The table below gives surface energy and ionisation energy for 11 films with (010) faces that contain sulfur, calculated with PBEsol using Quantum ESPRESSO.

```
crystal          crystal structure    film  surface energy (J/m²)  ionisation energy (eV)
Cs2HfS3(010)                P2_1/m   3.9 Å                  0.165                    4.62
BaSnS2(010)                 P2_1/c  18.0 Å                  0.234                    3.75
ZnCd3Se2S2(010)                 Cm   6.2 Å                  0.374                    5.96
Zn5SeS4(010)                    Cm   3.8 Å                  0.403                    6.02
PdSeS(010)                  P2_1/c   5.8 Å                  0.421                    5.21
Cd3SeS2(010)                  Imm2  18.8 Å                  0.428                    5.76
ZnCd2SeS2(010)                Imm2  18.2 Å                  0.439                    5.72
Na2SO4(010)                   Fddd   7.3 Å                  0.446                    6.33
Pb4Te2SeS(010)                C2/m  11.0 Å                  0.464                    4.51
Al2GaInS6(010)                  Cm   3.7 Å                  0.465                    5.62
Ta2S5(010)                    Pmmn   7.5 Å                  0.616                    5.38
```

We see no clear connection between the ionisation energy and the surface energy of these crystals.